Mean nearest-neighbour distance, work function and density of states near the Fermi level for a set of films with (100) faces that contain tellurium

The table below holds the mean nearest-neighbour distance, work function and density of states near the Fermi level for 6 films with (100) faces that contain tellurium. All values are computed with PBE in the unnamed plane-wave code.

| crystal | crystal structure | film | mean nearest-neighbour distance (Å) | work function (eV) | DOS within 0.2 eV of the Fermi level (states/eV per atom) |
|---|---|---|---|---|---|
| La2ScWTe2(100) | – | 9 Å, W at the surface | 2.85 | 2.73 | 0.718 |
| La2ScTaTe2(100) | – | 9 Å, Ta at the surface | 2.92 | 3.00 | 1.046 |
| La2ScNbTe2(100) | – | 9 Å, Nb at the surface | 2.92 | 3.06 | 1.165 |
| LaScTe(100) | – | 9 Å, Sc at the surface | 3.13 | 3.08 | 1.147 |
| Ni3Te2(100) | P2_1/m | 12.2 Å | 2.53 | 4.33 | 1.001 |
| VTeO(100) | Cmmm | 6.4 Å | 2.07 | 5.07 | 0.437 |

Crystals with a larger mean nearest-neighbour distance mostly have a higher density of states near the Fermi level as well. La2ScWTe2(100) has a larger mean nearest-neighbour distance than Ni3Te2(100) (2.85 Å against 2.53 Å), yet its density of states near the Fermi level is lower (0.718 states/eV per atom against 1.001 states/eV per atom).